## Table of degrees of spin polarisation near the Fermi level for crystals that contain manganese

For 16 crystals that contain manganese I computed the degrees of spin polarisation near the Fermi level using r2SCAN as implemented in the unnamed plane-wave code. The values are collected below. The geometries come from an earlier relaxation with PBEsol. I did not calculate the mean atomic mass. It comes from the chemical formula alone.

```
crystal	structure	mean atomic mass (u)	degree of spin polarisation (%)
MnCoNi6	R-3m	58.25	73.2
MnCoSeC	Pmn2_1	51.21	55.1
MnCoTeC	Pmn2_1	63.37	12.4
Mn2P	P-62m	46.95	62.4
MnFeP2	Pmn2_1	43.18	55.1
MnNiB2P2	Pm	32.87	19.0
YMnAl	P4/nmm	56.94	12.0
K2MnCoF6	P4/mmm	30.61	28.0
Y2MnCrO6	P-6m2	38.07	100.0
MnCrBi2	Pnnm	131.22	33.4
MnCrAs2	Pnnm	64.19	21.5
MnFe5	P2/m	55.69	23.3
MnFe2	P-3m1	55.54	46.8
MnCoNi6	P4/mmm	58.25	64.5
MnCu2SnS4	I-42m	53.62	35.9
MnP	Pnma	42.96	52.4
```

There is no clear tendency linking the degree of spin polarisation near the Fermi level to the mean atomic mass among these crystals. In this set the degree of spin polarisation near the Fermi level is lowest for YMnAl (12.0 %) and highest for Y2MnCrO6 (100.0 %).